## Maximum gap near the Fermi level and maximum atomic spin moment of selected point defects in crystals that contain oxygen

Below are 15 point defects in crystals that contain oxygen with their maximum gap near the Fermi level and maximum atomic spin moment. The values come from PBE calculations in SIESTA. All structures were first relaxed using r2SCAN.

```
crystal	crystal structure	defect	max. gap near the Fermi level (eV)	max. spin moment of an atom (μB)
TiO2	P4_2/mnm	P-doped, cell of 24 atoms	0.67	0.595
Mg3Zn5O8	Cm	Ag-doped, cell of 32 atoms	1.10	0.307
Mg3ZnO4	P3m1	Au-doped, cell of 32 atoms	1.18	0.359
ScInCdO4	R3m	Cd vacancy, cell of 48 atoms	1.29	0.464
MgO	wurtzite	6.25% N	2.04	0.676
Ca2NbBiO6	Amm2	W-doped, cell of 40 atoms	2.18	0.594
Na6BrClO2	Fm-3m	S-doped, cell of 40 atoms	2.33	0.181
LaYH6O6	P-6	H vacancy (site 2 of 2), cell of 27 atoms	3.42	0.794
MgSiO3	R3c	F-doped, cell of 40 atoms	3.46	0.446
Ba2LaTaO6	R-3	Ba vacancy, cell of 29 atoms	3.64	0.284
CaAs2O6	P-31m	Ge-doped, cell of 27 atoms	3.65	0.097
SrHfO3	Pnma	Hf vacancy, cell of 39 atoms	3.66	0.652
NaCNO	R3m	N vacancy, cell of 51 atoms	4.32	0.602
LuAl3O6	R3	Lu vacancy, cell of 39 atoms	4.69	0.550
Si3GeO8	C2	Al-doped, cell of 48 atoms	4.75	0.187
```

At 0.794 μB, the maximum atomic spin moment of the H vacancy in LaYH6O6 is the largest in the table. That of Ge-doped CaAs2O6, 0.097 μB, is the smallest. Across this table, the maximum gap near the Fermi level gives no clear guide to the maximum atomic spin moment. The H vacancy in LaYH6O6 (3.42 eV) and F-doped MgSiO3 (3.46 eV) are close in maximum gap near the Fermi level. Their maximum atomic spin moments, 0.794 μB and 0.446 μB, are not.